Below are the minimum direct gaps of 6 crystals that contain yttrium. They were calculated, not measured. The method was RPBE, and the program was GPAW. The crystal structures had been relaxed with PBE before these calculations. The mean atomic mass is not a result of the calculations. It follows from the formula.

```json
[
  {"crystal": "YGaSb2 (P3m1)", "minimum direct gap (eV)": 0.350, "mean atomic mass (u)": 101},
  {"crystal": "LaYTa2O8 (C2)", "minimum direct gap (eV)": 4.221, "mean atomic mass (u)": 60},
  {"crystal": "YTaO4 (C2/c)", "minimum direct gap (eV)": 4.242, "mean atomic mass (u)": 56},
  {"crystal": "LaYO3 (P3m1)", "minimum direct gap (eV)": 4.539, "mean atomic mass (u)": 55},
  {"crystal": "YNbO4 (Pmc2_1)", "minimum direct gap (eV)": 2.989, "mean atomic mass (u)": 41},
  {"crystal": "YScAlInO6 (R3)", "minimum direct gap (eV)": 3.978, "mean atomic mass (u)": 37}
]
```

The minimum direct gap and the mean atomic mass show no clear relation in this table. No crystal in the table exceeds the minimum direct gap of LaYO3, which is 4.539 eV. None falls below that of YGaSb2, which is 0.350 eV.